For 7 crystals that contain titanium, the minimum direct gap, density, effective electron mass and mean nearest-neighbour distance shown below come from calculations with rev-vdW-DF2, run in CP2K.

| crystal | structure | minimum direct gap (eV) | density (g/cm³) | electron mass (mₑ) | mean nearest-neighbour distance (Å) |
|---|---|---|---|---|---|
| TiO2 | Fd-3m | 3.212 | 1.795 | 0.9 | 1.817 |
| CaTiO3 | P4mm | 2.767 | 3.822 | 0.6 | 1.998 |
| BaTiO3 | P4mm | 2.239 | 5.851 | 0.6 | 2.100 |
| SrTiO3 | P4mm | 2.210 | 5.025 | 0.6 | 2.104 |
| SrTiO3 | cubic perovskite | 2.171 | 5.030 | 0.6 | 2.126 |
| SrTiO3 | Imma | 1.861 | 5.037 | 0.6 | 2.098 |
| Ti3GeO8 | Cmmm | 1.407 | 4.601 | 0.8 | 1.938 |

Looking at mean nearest-neighbour distance alone, SrTiO3 (cubic perovskite) leads with 2.126 Å, and TiO2 trails with 1.817 Å. By and large, the larger the mean nearest-neighbour distance, the smaller the effective electron mass. The mean nearest-neighbour distance follows no single direction along CaTiO3 1.998 Å, SrTiO3 (P4mm) 2.104 Å, BaTiO3 2.100 Å, even though just one element moves down its group.